**Crystals that contain nickel and their maximum atomic spin moment and volume per atom**

Here we have 18 crystals that contain nickel, and for each one the table lists the maximum atomic spin moment and volume per atom, which we calculated with PBE in VASP.

```
crystal,max. spin moment of an atom (μB),volume per atom (Å³)
Co10NiAg (P3m1),1.73,11.5
Fe2NiCu (P4/mmm),2.65,11.6
Ni5Pd (C2/m),0.70,11.7
Fe4Co2NiPt (C2/m),2.66,12.1
V3Ni2Si (Fd-3m),0.00,12.5
MnCoNiPt (P4mm),2.89,12.6
Cr2Ni6As3 (Pmmn),2.65,12.6
TiNi2Rh (P6_3/mmc),0.00,12.7
Al2NiPt3 (Pmma),0.00,14.2
ScNi6Bi2 (P3m1),0.28,14.9
K2NiF4 (I4/mmm),1.59,15.6
Mg3GaNi2 (Fd-3m),0.00,15.8
Zr3Ga3Ni2Pt (P-62c),0.00,16.6
La7Ni4B9 (C2/m),0.00,18.8
YNiSn (Pnma),0.00,20.4
LiIn4Ni (I4/mcm),0.00,20.7
La5In2Ni3 (I2_13),0.00,25.8
La12Ni6Pb (Im-3),0.00,28.4
```

- If you sort by maximum atomic spin moment, the volume per atom mostly goes down, so a larger maximum atomic spin moment tends to come with a smaller volume per atom.
- Not every crystal fits, though. K2NiF4 has a maximum atomic spin moment of 1.59 μB against 0.00 μB for V3Ni2Si, but its volume per atom, at 15.6 Å³, is larger than the 12.5 Å³ of V3Ni2Si.
- Among these crystals, La12Ni6Pb has the largest volume per atom, 28.4 Å³, while Co10NiAg has the smallest, 11.5 Å³.
- Averaged over the 3 crystals that contain lanthanum, the volume per atom is 24.3 Å³, while the others come to 14.4 Å³.